This table collects calculated density of states near the Fermi level and work function for 11 films that contain ruthenium. All values come from r2SCAN calculations carried out in VASP. Structural relaxation had been carried out earlier with PBEsol.

| crystal | crystal structure | film | DOS within 0.2 eV of the Fermi level (states/eV per atom) | work function (eV) |
|---|---|---|---|---|
| NiRu(10-10) | R-3m | 4.5 Å | 1.79 | 4.731 |
| Al4CoRh2Ru(110) | P4mm | 10.4 Å | 0.48 | 4.816 |
| CoNiCuRu(100) | I-4m2 | 5.3 Å | 1.64 | 4.928 |
| RuO2(110) | Pa-3 | 5.1 Å | 0.56 | 4.874 |
| AgRu(11-20) | WC type | 5.4 Å | 1.13 | 4.531 |
| Ti3Fe2Ru(110) | – | 12 Å, Ru at the surface | 0.53 | 4.821 |
| Al2RhRu(110) | P4/mmm | 8.4 Å | 0.54 | 4.720 |
| LaRu2Si2(100) | I4/mmm | 4.2 Å | 0.73 | 4.124 |
| Co5Ru(100) | C2/m | 6.1 Å | 1.04 | 5.102 |
| TaNbRu2(100) | P2/m | 13.5 Å | 0.51 | 4.430 |
| NiRuGe2(001) | P2_1/m | 18.9 Å | 0.37 | 4.587 |

No crystal in the table exceeds the work function of Co5Ru(100), which is 5.102 eV, and none falls below that of LaRu2Si2(100), which is 4.124 eV. The work function and the density of states near the Fermi level show no clear relation in this table.